For 9 films that contain copper, the table gives the density of states near the Fermi level and surface energy obtained from r2SCAN calculations in VASP 6.6.1.

| crystal | crystal structure | film | DOS within 0.2 eV of the Fermi level (states/eV per atom) | surface energy (J/m²) |
|---|---|---|---|---|
| ScCu2N2Cl(11-20) | P-6m2 | 7.9 Å | 0.752 | 0.597 |
| Cu3Sn(0001) | P6_3/mmc | 8.4 Å | 0.267 | 0.998 |
| Th2Cu(101) | I4/mcm | 6.7 Å | 1.299 | 1.291 |
| Al2Cu(111) | antifluorite | 6.6 Å | 0.534 | 1.390 |
| ZnGaCuIr(100) | I-4m2 | 7.6 Å | 0.377 | 1.579 |
| Al6CuRu2(100) | C2/m | 12.5 Å | 0.358 | 1.700 |
| Cu6Ag(001) | C2/m | 5.7 Å | 0.305 | 1.911 |
| NiCu2(010) | Immm | 3.5 Å | 0.932 | 1.994 |
| Ti2AlCu(001) | P2_1/m | 15.0 Å | 1.181 | 2.555 |

No clear link between the density of states near the Fermi level and the surface energy appears among these crystals.